Calculated values of lattice thermal conductivity at 300 K and density are given below for 13 crystals of space group P3m1 that contain antimony. All were obtained with r2SCAN using the unnamed code.

<table>
<tr><th>crystal</th><th>lattice thermal conductivity at 300 K (W/(m K))</th><th>density (g/cm³)</th></tr>
<tr><td>Ga2InSb2P</td><td>8.66</td><td>5.240</td></tr>
<tr><td>Ga2In4Sb3As3</td><td>9.96</td><td>5.513</td></tr>
<tr><td>In2SbAs</td><td>11.72</td><td>5.561</td></tr>
<tr><td>AlIn2Sb3</td><td>13.77</td><td>5.185</td></tr>
<tr><td>Ga5InSb6</td><td>14.72</td><td>5.534</td></tr>
<tr><td>Ga2SbAs</td><td>18.62</td><td>5.412</td></tr>
<tr><td>Ga4Sb3As</td><td>20.03</td><td>5.465</td></tr>
<tr><td>Al5InSb6</td><td>21.56</td><td>4.468</td></tr>
<tr><td>Al2Ga4Sb3As3</td><td>24.01</td><td>4.950</td></tr>
<tr><td>AlGa2SbAs2</td><td>26.09</td><td>4.862</td></tr>
<tr><td>AlGa3Sb4</td><td>31.95</td><td>5.179</td></tr>
<tr><td>Al5GaSb6</td><td>41.60</td><td>4.407</td></tr>
<tr><td>B3SbAsP</td><td>156.57</td><td>4.983</td></tr>
</table>

Crystals with a higher density tend to have a lower lattice thermal conductivity at 300 K. Against this trend, the lattice thermal conductivity at 300 K of Ga5InSb6 (14.72 W/(m K)) is higher than that of Ga2InSb2P (8.66 W/(m K)), even though the density of Ga5InSb6 (5.534 g/cm³) is higher than that of Ga2InSb2P (5.240 g/cm³). The tendency is likewise not followed by Ga4Sb3As and AlIn2Sb3. The higher density is found for Ga4Sb3As (5.465 g/cm³, compared with 5.185 g/cm³ for AlIn2Sb3), while the lattice thermal conductivity at 300 K of Ga4Sb3As, 20.03 W/(m K), is higher than that of AlIn2Sb3, 13.77 W/(m K). Among the crystals listed, In2SbAs has the highest density, at 5.561 g/cm³, and Al5GaSb6 the lowest, at 4.407 g/cm³.